We calculated volume per atom, formation energy, bulk modulus and minimum optical phonon frequency for 7 crystals of space group P-6m2 with MACE-MPA-0 in MACE, and the results are collected in the table below.

```
crystal    volume per atom (Å³)  formation energy (eV/atom)  bulk modulus (GPa)  min. optical phonon at Γ (cm⁻¹)
Ti2TaN3                  10.200                       −1.34               314.6                              122
Al2Ni3Cu                 11.913                       −0.41               158.2                              −75
InNi6Sn                  12.965                       −0.13               158.0                               88
LiZn7                    14.704                       −0.04                57.6                               32
LiAl7                    16.429                       −0.01                66.6                               35
MnAl9HgMo                17.095                       −0.02                53.9                              −45
CaMg4Sc                  25.861                       −0.03                35.9                               81
```

Of all the crystals listed, Ti2TaN3 has the highest bulk modulus (314.6 GPa) and CaMg4Sc the lowest (35.9 GPa). Sorting by volume per atom mostly sorts by bulk modulus in reverse: crystals with a larger volume per atom generally show a lower bulk modulus. LiAl7 goes against this: its volume per atom is larger than that of LiZn7 (16.429 Å³ against 14.704 Å³), yet its bulk modulus is higher (66.6 GPa against 57.6 GPa).

If a frequency in the table is negative, it is really an imaginary frequency, and the structure it belongs to is not stable in this form.